Computed density and volume per atom of crystals of space group Immm

The following density and volume per atom of 10 crystals of space group Immm were calculated with VASP 6.6.1 at the PBE level. Unlike the other columns, the mean atomic mass follows directly from the formula.

| crystal | mean atomic mass (u) | density (g/cm³) | volume per atom (Å³) |
|---|---|---|---|
| In3Sb | 116.6 | 6.9 | 28.2 |
| Sn2As2Te | 103.0 | 6.5 | 26.2 |
| Zr | 91.2 | 6.6 | 22.9 |
| Li | 6.9 | 0.6 | 20.1 |
| La2FeCo2C | 77.3 | 7.1 | 18.0 |
| Ge3P4 | 48.8 | 4.7 | 17.2 |
| MgReP3 | 60.7 | 6.2 | 16.1 |
| CaSi2N2 | 24.9 | 2.7 | 15.5 |
| Hf2H5 | 51.7 | 7.6 | 11.3 |
| NaBeH2 | 8.5 | 1.3 | 10.9 |

In3Sb has the largest volume per atom in the table (28.2 Å³), and NaBeH2 has the smallest volume per atom (10.9 Å³). In general, the volume per atom is larger where the mean atomic mass is higher. The tendency does not hold for Hf2H5 and Li. With a higher mean atomic mass (51.7 u against 6.9 u), Hf2H5 still has a smaller volume per atom (11.3 Å³ against 20.1 Å³).